# Calculated effective hole mass and effective electron mass of crystals of three elements

The calculations used PBE as implemented in CP2K. They were carried out for 6 crystals of three elements. The table gives the resulting effective hole mass and effective electron mass. The calculations used structures relaxed earlier with PBE+D3(BJ). The mean atomic mass was taken from the formula. The calculations do not affect it.

<table>
<tr><th>crystal</th><th>structure</th><th>hole mass (mₑ)</th><th>mean atomic mass (u)</th><th>electron mass (mₑ)</th></tr>
<tr><td>W4TeSe7</td><td>P3m1</td><td>1.111</td><td>118</td><td>0.5</td></tr>
<tr><td>W4Se3S5</td><td>P3m1</td><td>0.941</td><td>94</td><td>0.5</td></tr>
<tr><td>WMoSe4</td><td>P-6m2</td><td>0.837</td><td>99</td><td>0.5</td></tr>
<tr><td>Sn2SeS3</td><td>P3m1</td><td>0.722</td><td>69</td><td>0.3</td></tr>
<tr><td>W3MoS8</td><td>P-6m2</td><td>0.661</td><td>75</td><td>0.6</td></tr>
<tr><td>WMoO4</td><td>P-6m2</td><td>0.505</td><td>57</td><td>0.6</td></tr>
</table>

W4TeSe7 has the largest effective hole mass of the table, 1.111 mₑ. WMoO4 has the smallest, 0.505 mₑ. The table shows a tendency. A larger effective hole mass usually comes with a higher mean atomic mass. W4Se3S5 does not fit this pattern when set beside WMoSe4. Its effective hole mass is larger, 0.941 mₑ against 0.837 mₑ. Its mean atomic mass is lower, 94 u against 99 u. Taken together, the 3 crystals that contain molybdenum average 0.668 mₑ in effective hole mass. The remaining crystals average 0.925 mₑ.